Crystals of the Cu3Au type: calculated lattice parameter a, minimum optical phonon frequency, formation energy and bulk modulus

For 9 crystals of the Cu3Au type, the lattice parameter a, minimum optical phonon frequency, formation energy and bulk modulus were calculated with PET-OMat-S, using UPET 0.3.1. The results are given in the table below.

| crystal | a (Å) | min. optical phonon at Γ (cm⁻¹) | formation energy (eV/atom) | bulk modulus (GPa) |
|---|---|---|---|---|
| Mn3Si | 3.5997 | 239.47 | −0.3130 | 106.0 |
| MnNi3 | 3.5565 | 211.07 | −0.1265 | 178.0 |
| AlNi3 | 3.5547 | 205.26 | −0.4329 | 185.7 |
| CoCu3 | 3.5967 | 167.27 | 0.1773 | 149.9 |
| Ni3Pt | 3.6454 | 152.87 | −0.0732 | 206.8 |
| Al3Rh | 3.8720 | 124.08 | −0.5040 | 138.9 |
| CoAg3 | 4.0333 | 100.30 | 0.3463 | 94.7 |
| CoAu3 | 4.0446 | 73.00 | 0.2064 | 133.1 |
| CaSn3 | 4.7735 | −39.28 | −0.3821 | 42.8 |

Of all crystals listed, Ni3Pt has the highest bulk modulus (206.8 GPa), while CaSn3 has the lowest (42.8 GPa). The lattice parameter a broadly runs against the bulk modulus: where the bulk modulus is higher, the lattice parameter a is mostly smaller. An exception is found in Ni3Pt and MnNi3: although the bulk modulus of Ni3Pt is higher (206.8 GPa against 178.0 GPa), its lattice parameter a is larger than that of MnNi3 (3.6454 Å against 3.5565 Å). For CoCu3 149.9 GPa, CoAg3 94.7 GPa, CoAu3 133.1 GPa, where one element is replaced by the next one down its group, the bulk modulus does not follow a single direction.

Where the table gives a negative phonon frequency, the frequency is in fact imaginary. This means the structure cannot be regarded as stable in this form.